# Worked example: mean nearest-neighbour distance, band gap, shear modulus and bulk modulus of crystals of three elements

The values in the table are not measured but calculated: mean nearest-neighbour distance, band gap, shear modulus and bulk modulus for 15 crystals of three elements, obtained with rSCAN in VASP.

```
crystal	mean nearest-neighbour distance (Å)	band gap (eV)	shear modulus (GPa)	bulk modulus (GPa)
Pb2TeS (P4/mmm)	3.14	0.273	28	49
Al4SbAs3 (P-43m)	2.50	1.062	41	70
Ge4Se3S (Pm-3m)	2.78	0.000	50	64
MgBe2As2 (P-3m1)	2.39	0.793	52	82
Si4GeSn (I-4m2)	2.42	0.430	56	81
MgBe2P2 (P-3m1)	2.30	1.024	65	95
HfPtGe (half-Heusler)	2.65	1.289	68	166
HfSiC2 (P3m1)	1.94	1.525	70	175
HfPtSi (half-Heusler)	2.62	1.450	74	176
TiPtGe (half-Heusler)	2.58	1.056	75	171
MgCdO2 (P4/mmm)	2.26	1.030	76	157
HfNF (half-Heusler)	2.21	4.412	97	238
HfPbO3 (cubic perovskite)	2.23	2.933	97	185
Ti3AuC (Pm-3m)	2.25	0.000	122	184
YScN2 (P4/mmm)	2.35	0.419	146	189
```

As a rule, the shear modulus and the bulk modulus rise together here, although the rule need not hold for every pair. Not every pair follows this. Although MgCdO2 has a higher shear modulus than HfSiC2 (76 GPa against 70 GPa), its bulk modulus is lower (157 GPa against 175 GPa). In this set, no crystal has a shear modulus above that of YScN2 (146 GPa), and none has one below that of Pb2TeS (28 GPa).